### Density and volume per atom for a set of crystals that contain tin

This table records the density and volume per atom calculated for 9 crystals that contain tin. VASP was used with PBE throughout. No calculation was needed for the mean atomic mass, which followed from the formula.

```
crystal  structure  mean atomic mass (u)  density (g/cm³)  volume per atom (Å³)
RbPrSn        Pmmm                 115.0              4.1                 46.40
Si2Sn         Cmmm                  58.3              4.4                 22.24
BaSnF4      P4/nmm                  55.3              4.9                 18.81
Ca2Sn2N     I4/mmm                  66.3              4.9                 22.34
Si3Sn4        R-3m                  79.9              5.3                 25.17
GeSn2         P3m1                 103.3              5.3                 32.35
Ge2SnN2      P-3m1                  58.4              6.3                 15.42
SnPb3S4        R3m                 108.6              6.7                 27.00
Sn3Te        P-4m2                 120.9              6.9                 29.20
```

The calculated volume per atom was largest for RbPrSn (46.40 Å³) and smallest for Ge2SnN2 (15.42 Å³). In most cases, a larger volume per atom went with a higher mean atomic mass. One counterexample was RbPrSn, whose volume per atom of 46.40 Å³ was larger than that of Sn3Te, at 29.20 Å³. Its mean atomic mass, 115.0 u, was nevertheless lower than the 120.9 u found for Sn3Te.